Maximum atomic spin moments of crystals of three elements

The following 9 crystals of three elements are listed with their maximum atomic spin moments, as calculated in FLEUR MaX-R8.1 with PW91. The crystal structures were relaxed beforehand with PBEsol. The column of mean atomic mass follows directly from each formula.

| crystal | structure | mean atomic mass (u) | max. spin moment of an atom (μB) |
|---|---|---|---|
| FePt3B4 | Cm | 86 | 0.39 |
| Al2Fe3Mo3 | R-3m | 64 | 1.95 |
| Ga2Fe3Mo3 | R-3m | 74 | 1.98 |
| ZrCr2N3 | I4/mmm | 40 | 2.40 |
| HfCoSi | half-Heusler | 89 | 0.40 |
| Fe2NiPt | Pmm2 | 91 | 2.80 |
| HfVN2 | P4/mmm | 64 | 1.19 |
| In2Fe3Mo3 | R-3m | 86 | 2.08 |
| LiHoSe2 | R-3m | 82 | 3.73 |

Maximum atomic spin moment ranges from 0.39 μB for FePt3B4 to 3.73 μB for LiHoSe2. Sorting by maximum atomic spin moment gives no clear pattern in mean atomic mass. The series Al2Fe3Mo3 1.95 μB, Ga2Fe3Mo3 1.98 μB, In2Fe3Mo3 2.08 μB replaces one element by the next below it in its group. The maximum atomic spin moment rises at each step.